**Crystals of space group R3m, calculated Poisson's ratio and c-axis phonon-limited resistivity at 300 K**

This table covers 7 crystals of space group R3m. Listed are Poisson's ratio and c-axis phonon-limited resistivity at 300 K, calculated at the PBEsol level with the unnamed plane-wave code.

```
crystal  Poisson's ratio  c-axis phonon-limited resistivity at 300 K (μΩ cm)
BaNiCu2             0.33                                               43.43
Ti2GaN              0.22                                               41.07
Nb3CN               0.31                                               35.10
V2GeC               0.26                                               33.12
TaMoN               0.37                                               32.23
TaVMoC2             0.28                                               25.66
TaVWC2              0.28                                               24.66
```

Values of Poisson's ratio range from 0.22 for Ti2GaN to 0.37 for TaMoN. No clear link between c-axis phonon-limited resistivity at 300 K and Poisson's ratio appears in these data.